This table collects calculated volume per atom, minimum optical phonon frequency, maximum zone-centre phonon frequency without LO shift and density for 7 crystals of space group Pm that contain oxygen. The method throughout is PET-OMAD-S, and the program is UPET.

\begin{tabular}{lrrrr}
\hline
crystal & volume per atom (Å³) & min. optical phonon at Γ (cm⁻¹) & max. phonon at Γ, no LO shift (cm⁻¹) & density (g/cm³) \\
\hline
CrSnO5 & 12.282 & -351 & 956 & 4.842 \\
TaNbV2O10 & 12.882 & 11 & 986 & 4.933 \\
WSiO5 & 13.466 & 134 & 1000 & 5.143 \\
MoSnO5 & 13.537 & -232 & 857 & 5.163 \\
TaSbO5 & 13.807 & 61 & 861 & 6.575 \\
WSnO5 & 13.641 & -105 & 873 & 6.653 \\
Ta2NbBiO10 & 14.493 & -42 & 865 & 6.742 \\
\hline
\end{tabular}

The volume per atom and the density tend to go together here. Where the volume per atom is larger, the density is mostly higher as well. TaSbO5 and WSnO5 show an exception. The volume per atom is larger for TaSbO5 (13.807 Å³, against 13.641 Å³ for WSnO5), yet the density of TaSbO5 is lower: 6.575 g/cm³ against 6.653 g/cm³.

The density of a crystal equals its mean atomic mass divided by its volume per atom. Taking the mass in u and the volume in Å³, one multiplies by 1.6605 to obtain g/cm³. The density rises at every step along CrSnO5 4.842 g/cm³, MoSnO5 5.163 g/cm³, WSnO5 6.653 g/cm³. In this series one element is replaced by the next one down its group, and nothing else changes. When checking the phonon frequencies below, look first for negative entries. Each of them marks an imaginary frequency, which means the structure is not stable in the form listed.